### Crystals of three elements: net spin moment per atom, degree of spin polarisation near the Fermi level and density of states near the Fermi level

This table summarizes net spin moment per atom, degree of spin polarisation near the Fermi level and density of states near the Fermi level of 17 crystals of three elements, as computed at the PBE level with GPAW 26.7.0 with local orbitals.

```
crystal    structure  net moment per atom (μB)  degree of spin polarisation (%)  DOS within 0.2 eV of the Fermi level (states/eV per atom)
CoRu2Sn      Heusler                       0.7                            33.21                                                       1.57
InCo4P         P-6m2                       0.5                            50.97                                                       1.54
Fe2Co3Pt3       Pmmm                       1.5                            55.81                                                       0.89
Mn3Zn2Tl      P4/mmm                       1.7                            41.75                                                       0.69
Fe3TeO6           R3                       0.4                            50.74                                                       0.75
Co7SiGe         P3m1                       1.0                            59.00                                                       1.12
MnGaCo2      Heusler                       1.0                            69.23                                                       0.58
Al2CoRh       P4/mmm                       0.1                            28.04                                                       0.34
MgTiCu2       P4/mmm                       0.1                            20.65                                                       0.64
TaAlCo4        F-43m                       0.1                             0.81                                                       1.25
Co4SnP         P-6m2                       0.2                            10.40                                                       1.01
Mn3Zn2Al      P4/mmm                       1.4                            48.72                                                       0.73
Al2CoPt       P4/mmm                       0.2                            23.61                                                       0.33
TaCo4Mo        F-43m                       0.3                             9.46                                                       1.76
MnMoP2         P-3m1                       0.4                             0.18                                                       0.54
TaNbCo4        F-43m                       0.2                            12.07                                                       1.53
MnFe6Co       P4/mmm                       2.0                            26.15                                                       0.87
```

The tabulated values show no consistent link between density of states near the Fermi level and net spin moment per atom. On average, density of states near the Fermi level is 1.51 states/eV per atom for the 3 crystals that contain tantalum and 0.83 states/eV per atom for the rest.